For a first look at crystals that contain nitrogen, the table shows the density and Young's modulus of 13 of them, as calculated with PBE in the unnamed plane-wave code.

| crystal | density (g/cm³) | Young's modulus (GPa) |
|---|---|---|
| ZrNbCN (P3m1) | 7.45 | 375 |
| Sn3N4 (P6_3/m) | 5.70 | 93 |
| V3InN4 (Pm-3m) | 6.66 | 291 |
| TaN (I4_1md) | 14.81 | 606 |
| Lu2YN3 (Immm) | 9.56 | 314 |
| InN (rock salt) | 8.21 | 237 |
| Sc4In3N7 (C2/m) | 6.07 | 279 |
| TaNb2N3 (P-6m2) | 10.34 | 542 |
| Y2Al2GaInN6 (P1) | 5.01 | 155 |
| GeSnN2 (R-3m) | 6.86 | 175 |
| Sc6Cr2CN (Fm-3m) | 3.64 | 123 |
| TaNb5N6 (P-62m) | 9.22 | 534 |
| ZrHfN2 (C2/m) | 10.35 | 375 |

As a general tendency, the Young's modulus is higher where the density is higher. Here is one case that does not fit: the density is 8.21 g/cm³ for InN and 6.66 g/cm³ for V3InN4, while the Young's modulus is 237 GPa for InN and 291 GPa for V3InN4, so InN has the lower Young's modulus of the two. The crystals that contain tantalum, 3 in all, have a mean density of 11.46 g/cm³, while the other crystals have a mean of 6.95 g/cm³.